We calculated the densities of states near the Fermi level of 6 crystals of space group P6_3/mmc with HSEsol, using the unnamed code, and collected the results in the table below. All structures had been relaxed with r2SCAN before these calculations. Mean atomic masses were taken from the formulas rather than calculated.

```
crystal  mean atomic mass (u)  DOS within 0.2 eV of the Fermi level (states/eV per atom)
VRu3                    88.54                                                       1.07
Ti3Sn                   65.58                                                       0.80
MgSc2N                  32.06                                                       0.76
VRh3                    89.92                                                       0.47
Hf2AlN                  99.49                                                       0.29
Ti2GaC                  44.37                                                       0.26
```

The highest density of states near the Fermi level belongs to VRu3 (1.07 states/eV per atom), the lowest density of states near the Fermi level to Ti2GaC (0.26 states/eV per atom). Sorting by mean atomic mass leaves the density of states near the Fermi level scattered without a visible pattern. Compare VRu3 and VRh3. Their mean atomic mass is nearly equal, 88.54 u and 89.92 u, while their density of states near the Fermi level clearly differs, 1.07 states/eV per atom and 0.47 states/eV per atom.